For 20 crystals of four elements, we calculated the formation energy, mean nearest-neighbour distance and bulk modulus with PET-OMat-S, using UPET 0.3.1. The results are collected in the table below.

```
crystal      structure  formation energy (eV/atom)  mean nearest-neighbour distance (Å)  bulk modulus (GPa)
TiSn3Se4S4         R3m                     -0.5319                                2.573               36.37
Cu2Ru2SbAs        P4mm                     -0.0267                                2.503              130.80
LiMgPdSn        P4_222                     -0.5216                                2.803               62.72
Li3Ti2Ir3B         R3m                     -0.3720                                2.171              140.89
CoNiRu2Si8          Cm                     -0.4037                                2.340              160.89
ZnFeCuMo          P4mm                      0.1347                                2.594              155.76
YSc2Ga2N5         R-3m                     -1.0943                                2.235              180.10
YNbSN2           P-6m2                     -1.3663                                2.217              151.80
Fe2CoPdB4           Pm                     -0.2175                                1.966              249.16
TiTa2Nb3C6          Pm                     -0.6462                                2.213              291.58
Ge4SnSe3S2        R-3m                     -0.2359                                2.797               54.20
Hf2Nb4B2C3          C2                     -0.6746                                2.213              202.05
MgCd2Te2S         Imm2                     -0.6867                                2.694               39.73
Hf4Sn2CN         P-3m1                     -0.9398                                2.462              143.76
AlGaInSb3         Pmm2                     -0.1207                                2.733               41.95
FeNiPdPt          Pmmm                     -0.1494                                2.654              141.45
CaMgScGe2         Cmmm                     -0.5892                                2.757               60.14
MnFe2Ni5Pd4       P4mm                     -0.0863                                2.566              123.45
Ga2In2BiP3          Cm                     -0.1554                                2.494               52.30
PdIr3Si3Ge          Pm                     -0.5900                                2.436              183.04
```

A larger mean nearest-neighbour distance is mostly accompanied by a lower bulk modulus in this set, though not in every case. LiMgPdSn runs against this trend. Its mean nearest-neighbour distance is larger than that of TiSn3Se4S4 (2.803 Å against 2.573 Å), yet its bulk modulus is higher (62.72 GPa against 36.37 GPa).

PdIr3Si3Ge and Li3Ti2Ir3B also depart from the trend. Although PdIr3Si3Ge has the larger mean nearest-neighbour distance of the two, 2.436 Å compared with 2.171 Å, its bulk modulus is higher, 183.04 GPa against 140.89 GPa. Among these crystals, TiTa2Nb3C6 has the highest bulk modulus, 291.58 GPa, and TiSn3Se4S4 the lowest, 36.37 GPa. Averaged over the 3 crystals that contain niobium, the bulk modulus is 215.14 GPa. For the remaining crystals, the average is 115.10 GPa.